### Outward shift of the neighbours, defect formation energy and maximum shift of a host atom across point defects in crystals that contain selenium

Here we have 16 point defects in crystals that contain selenium. For each one, the outward shift of the neighbours, defect formation energy and maximum shift of a host atom were calculated with PBE+D3 in CP2K.

```
crystal      crystal structure                                                                                         defect  mean outward shift of neighbours (Å)  defect formation energy (eV)  max. shift of a host atom (Å)
Sn4Se3S5                    Pm                                              Se-on-Sn antisite (site 3 of 4), cell of 24 atoms                                 -0.03                         1.632                            0.1
Bi4Se3                    R-3m                                    Se-on-Bi antisite (next to 3 Bi and 3 Se), cell of 28 atoms                                  0.01                        -0.970                            0.1
Sb2TeSe2                   R3m      Sb-on-Se antisite (6-fold site), +3% biaxial strain in the (0001) plane, cell of 35 atoms                                  0.02                         1.266                            0.1
Al4TeSe2S                 P3m1                                                     Se vacancy (site 1 of 2), cell of 31 atoms                                 -0.19                         3.610                            0.2
Al4Se3S                   P3m1                                                     Se vacancy (site 3 of 3), cell of 31 atoms                                 -0.23                         3.375                            0.2
Te2Se7                      P1                                                     Te vacancy (site 1 of 2), cell of 35 atoms                                 -0.17                         1.269                            0.2
GeSeS                     P3m1                                                      S vacancy (site 2 of 2), cell of 23 atoms                                  0.10                         0.991                            0.3
InSb3Te3Se3                 P1                                              Se-on-Sb antisite (site 3 of 3), cell of 30 atoms                                  0.09                         1.111                            0.3
Zn3CdSe2S2                P3m1                                           Se vacancy (next to 3 Cd and 1 Zn), cell of 31 atoms                                 -0.32                         1.680                            0.6
Sn4SeS7                     Pm                                                      S vacancy (site 6 of 7), cell of 23 atoms                                  0.02                         1.569                            0.7
SnSeS                   P6_3mc                         Se vacancy, +1.6% biaxial strain in the (0001) plane, cell of 23 atoms                                  0.01                         1.251                            0.7
Cd2TeSe                  P-4m2                                                                   Se vacancy, cell of 31 atoms                                 -0.10                         2.670                            0.8
Hg2TeSe                    R3m                                                                   Te vacancy, cell of 27 atoms                                 -0.50                         1.492                            0.9
Al2SeS                   P-6m2  Al vacancy (next to 1 Al and 3 S), +1.5% biaxial strain in the (0001) plane, cell of 31 atoms                                 -0.43                         2.891                            0.9
SiSnSe2S2                   Pm                                            S vacancy (next to 2 Si and 1 Sn), cell of 23 atoms                                 -0.09                         1.274                            1.4
Sn2TeSeS2                 P3m1                                            Sn vacancy (next to 3 S and 3 Se), cell of 23 atoms                                 -0.05                         2.806                            1.5
```

Now compare the outward shift of the neighbours with the defect formation energy. Crystals whose outward shift of the neighbours is larger mostly have a lower defect formation energy. This is a tendency, not a strict rule. Not every pair follows this. For the Sn vacancy in Sn2TeSeS2, the outward shift of the neighbours is -0.05 Å, above the -0.50 Å of the Te vacancy in Hg2TeSe. But the defect formation energy of the Sn vacancy in Sn2TeSeS2 is 2.806 eV, which is higher than the 1.492 eV of the Te vacancy in Hg2TeSe.